### Ionisation energy, band gap and electron affinity of single layers, computed values

Listed here are 10 single layers together with their ionisation energy, band gap and electron affinity, which were computed with PBEsol using Quantum ESPRESSO.

| crystal | ionisation energy (eV) | band gap (eV) | electron affinity (eV) |
|---|---|---|---|
| CdPb5O6 | 4.587 | 2.319 | 2.3 |
| PdPtTe2S2 | 4.977 | 1.091 | 3.9 |
| NbReW2S8 | 5.535 | 1.127 | 4.4 |
| GeSnPb6I16 | 5.921 | 2.038 | 3.9 |
| NiRuCl6 | 6.265 | 0.427 | 5.8 |
| YClO | 7.305 | 5.020 | 2.3 |
| HgGeCl6 | 7.440 | 2.475 | 5.0 |
| ZnGeCl6 | 7.652 | 2.642 | 5.0 |
| CdGeCl6 | 7.673 | 2.688 | 5.0 |
| CaMgCl4 | 8.167 | 5.493 | 2.7 |

Among the entries, CaMgCl4 has the highest ionisation energy at 8.167 eV, while CdPb5O6 has the lowest, at 4.587 eV. The band gap and the ionisation energy tend to rise together: where the band gap is larger, the ionisation energy is mostly higher too.

CdPb5O6 and NiRuCl6 go against this: CdPb5O6 has the larger band gap of the two (2.319 eV against 0.427 eV), yet its ionisation energy is lower (4.587 eV against 6.265 eV). Taken separately, the 6 crystals that contain chlorine average 7.417 eV in ionisation energy, and the rest average 5.255 eV.